## Calculated band gap and volume per atom of crystals that contain indium

Below you will find 13 crystals that contain indium. Their band gap and volume per atom were computed with r2SCAN in VASP. The mean atomic mass does not come out of the calculations but follows from the chemical formula.

| crystal | structure | band gap (eV) | mean atomic mass (u) | volume per atom (Å³) |
|---|---|---|---|---|
| Al5InAs6 | Pmm2 | 1.59 | 58 | 23.69 |
| Ga4In3Sb2As5 | R3m | 0.00 | 89 | 27.03 |
| Nb4InC3 | P6_3/mmc | 0.00 | 65 | 13.50 |
| LiIn3Sb2Te2 | P-4m2 | 0.57 | 106 | 34.23 |
| La3Ga2InPt3 | Amm2 | 0.00 | 140 | 22.51 |
| AlGa2In2Sb5 | I-4m2 | 0.41 | 100 | 31.42 |
| In2B2AsP3 | R3m | 0.00 | 52 | 18.77 |
| AlIn5Sb4N2 | Pm | 0.00 | 93 | 26.36 |
| In2Tl | P6/mmm | 0.00 | 145 | 28.07 |
| InAlN2 | P4/mmm | 1.88 | 42 | 10.74 |
| In2CdS4 | I-42m | 1.82 | 67 | 25.93 |
| InCuO | P4_322 | 0.00 | 65 | 18.11 |
| Y2ScAl2InN6 | C2/m | 1.48 | 40 | 11.82 |

Among these crystals, LiIn3Sb2Te2 has the largest volume per atom (34.23 Å³) and InAlN2 the smallest (10.74 Å³). If you compare pairs of crystals, the one with the larger volume per atom mostly also has the higher mean atomic mass. Not every pair follows this. For Ga4In3Sb2As5 the volume per atom is 27.03 Å³ and the mean atomic mass is 89 u. For La3Ga2InPt3 they are 22.51 Å³ and 140 u. So the larger volume per atom here comes with the lower mean atomic mass.